Table of density of states near the Fermi level and maximum shift of a host atom for point defects in crystals that contain aluminium

The table below lists density of states near the Fermi level and maximum shift of a host atom for 15 point defects in crystals that contain aluminium. These are calculated values, obtained with PBEsol using VASP.

```
crystal    crystal structure                                                defect  DOS within 0.4 eV of the Fermi level (states/eV per atom)  max. shift of a host atom (Å)
AlNi3             Cu3Au type                          Ni vacancy, cell of 31 atoms                                                      1.030                            0.1
Ti2AlMo              Heusler                   Al-on-Mo antisite, cell of 32 atoms                                                      0.631                            0.0
Al4Co3Ru              P4/mmm    Co-on-Al antisite (14-fold site), cell of 32 atoms                                                      0.606                            0.0
Ta3Al5                  Pmmm            Al vacancy (site 1 of 4), cell of 31 atoms                                                      0.495                            0.1
ScAl2P3                P-6m2                          Al vacancy, cell of 23 atoms                                                      0.486                            0.2
AlCo               CsCl type                          Co vacancy, cell of 31 atoms                                                      0.449                            0.1
MgAl2            cubic Laves                          Al vacancy, cell of 47 atoms                                                      0.435                            0.1
Al4FeHgS8              F-43m                          Al vacancy, cell of 27 atoms                                                      0.400                            0.2
TaAl10Cu                 R-3  Al vacancy (next to 9 Al and 3 Cu), cell of 35 atoms                                                      0.396                            0.2
Al4Cu                   Immm  Al vacancy (next to 8 Al and 4 Cu), cell of 34 atoms                                                      0.389                            0.6
Nb2AlC              P6_3/mmc                    Al-on-C antisite, cell of 32 atoms                                                      0.374                            0.2
AlCu                    R-3m                          Al vacancy, cell of 31 atoms                                                      0.358                            0.1
Al5AsP2N2                R3m                     Cu interstitial, cell of 31 atoms                                                      0.143                            1.3
AlGaAsN                 P3m1                          As vacancy, cell of 35 atoms                                                      0.140                            0.4
AlGa3PN3                P3m1             N vacancy (site 3 of 3), cell of 31 atoms                                                      0.119                            0.5
```

If you compare maximum shifts of a host atom and densities of states near the Fermi level, the crystals with the larger maximum shifts of a host atom mostly have the lower densities of states near the Fermi level. The trend does not hold everywhere. The Al vacancy in ScAl2P3 has a larger maximum shift of a host atom than the Al vacancy in AlCu (0.2 Å vs. 0.1 Å), and still its density of states near the Fermi level (0.486 states/eV per atom) is higher than that of the Al vacancy in AlCu (0.358 states/eV per atom). The density of states near the Fermi level is highest for the Ni vacancy in AlNi3, with 1.030 states/eV per atom, and lowest for the N vacancy in AlGa3PN3, with 0.119 states/eV per atom.